**Crystals of space group P6_3/mmc that contain sulfur, with calculated band gaps**

Listed below are 6 crystals of space group P6_3/mmc that contain sulfur together with their band gaps. The values come from PBEsol calculations performed in FLEUR MaX-R8.1. All calculations start from structures relaxed with PBE. The mean atomic mass requires no calculation beyond the chemical formula of each crystal.

\begin{tabular}{lrr}
\hline
crystal & band gap (eV) & mean atomic mass (u) \\
\hline
Hf2S & 0.00 & 129.68 \\
GaInS3 & 0.00 & 56.14 \\
CuS & 0.00 & 47.80 \\
NaNbS2 & 0.57 & 45.00 \\
NaS & 1.12 & 27.52 \\
Na2S & 1.60 & 26.01 \\
\hline
\end{tabular}

A larger band gap usually goes with a lower mean atomic mass in this table. Averaged over the 3 crystals that contain sodium, the band gap is 1.10 eV. The remaining crystals average 0.00 eV.